Crystals of four elements: calculated effective hole mass, effective electron mass and mean nearest-neighbour distance

Calculations with vdW-DF-cx in SIESTA 5.4.2 provided the effective hole mass, effective electron mass and mean nearest-neighbour distance of the 6 crystals of four elements listed here.

```
crystal              hole mass (mₑ)  electron mass (mₑ)  mean nearest-neighbour distance (Å)
Mg4ZnCdAs4 (Pm)                 0.3               0.048                               2.6635
Mg2Cd3Hg3Te8 (P222)             0.1               0.054                               2.8205
ScGe2SbTe5 (P3m1)               0.1               0.271                               2.9413
CaH12Br2O6 (P321)               1.3               0.402                               1.1922
KAl2TlF8 (Cmmm)                 1.5               0.735                               1.9967
La3YI4O4 (I4mm)                 0.7               0.916                               2.6753
```

Among these crystals, the mean nearest-neighbour distance is largest for ScGe2SbTe5, at 2.9413 Å, and smallest for CaH12Br2O6, at 1.1922 Å. The effective hole mass and the mean nearest-neighbour distance tend to run in opposite directions: a larger effective hole mass usually comes with a smaller mean nearest-neighbour distance. KAl2TlF8 and CaH12Br2O6 run against this tendency. The effective hole mass is 1.5 mₑ for KAl2TlF8 and 1.3 mₑ for CaH12Br2O6, but the mean nearest-neighbour distance of KAl2TlF8, 1.9967 Å, is larger than that of CaH12Br2O6, 1.1922 Å.

Some of these crystals exist only on paper, and calculations of this kind do not show which of them can be made.